Below are 8 crystals that contain copper with their density and volume per atom. Each value was computed in MACE 0.3.16 at the MACE-MPA-0 level.

```
crystal                 density (g/cm³)  volume per atom (Å³)
CuI (zinc blende)                   5.6                 28.16
Al2CuAuSe4 (I-4)                    5.5                 23.61
CuSe (P6_3/mmc)                     5.7                 20.58
AlCuAg2 (I-4m2)                     8.2                 15.60
Ba2Ca2Cu3HgO8 (P4/mmm)              5.9                 15.46
SrCuPbO3 (Imm2)                     7.4                 15.26
GaNiCuPt (F-43m)                   12.2                 13.17
Mn2AlCu (Pmmm)                      6.4                 13.03
```

In most cases, where the density is higher, the volume per atom is smaller. The trend fails for AlCuAg2 against Mn2AlCu. Density: 8.2 g/cm³ and 6.4 g/cm³. Volume per atom: 15.60 Å³ and 13.03 Å³. The volume per atom of AlCuAg2 is larger despite the higher density. The mean atomic mass is 76.57 u for AlCuAg2 and 50.10 u for Mn2AlCu. The heavier atoms outweigh the larger volume per atom. That is why AlCuAg2 is the denser crystal. Density: 5.6 g/cm³ for CuI, 5.7 g/cm³ for CuSe. Volume per atom: 28.16 Å³ and 20.58 Å³. Close in the first, clearly apart in the second.